Table of band gaps for crystals of space group Cc

Calculations with PBEsol, carried out in GPAW, gave the band gaps of 17 crystals of space group Cc shown in the table. Before the properties were calculated, each structure had been relaxed at the PBE level. The mean atomic mass in the table was obtained from the chemical formula and was not a result of the calculations.

\begin{tabular}{lrr}
\hline
crystal & mean atomic mass (u) & band gap (eV) \\
\hline
BaSbCl & 98 & 0.00 \\
Cu2SnTe3 & 105 & 0.00 \\
Cu2SnO3 & 49 & 0.20 \\
BiSbTe3 & 143 & 0.21 \\
Hg4GeS6 & 97 & 0.32 \\
GaSbSe3 & 86 & 1.06 \\
Ti2N2O & 28 & 1.43 \\
Al2GaP3 & 36 & 1.52 \\
TaSbO5 & 55 & 2.03 \\
SiSnN2O & 38 & 2.14 \\
Mg2VInO6 & 31 & 2.16 \\
Hf2N2O & 80 & 2.33 \\
AlGa2N3 & 35 & 2.35 \\
TiSiN2O & 24 & 2.41 \\
Si2GeN4 & 26 & 3.20 \\
ZrSiN2O & 33 & 3.27 \\
HfSiN2O & 50 & 3.73 \\
\hline
\end{tabular}

The mean atomic mass tended to be lower where the band gap was larger, with some exceptions. An exception was HfSiN2O, whose band gap of 3.73 eV exceeded the 1.43 eV of Ti2N2O, while its mean atomic mass of 50 u was higher than the 28 u of Ti2N2O. The mean band gap was 2.95 eV among the 5 crystals that contain silicon and 1.13 eV among those that did not.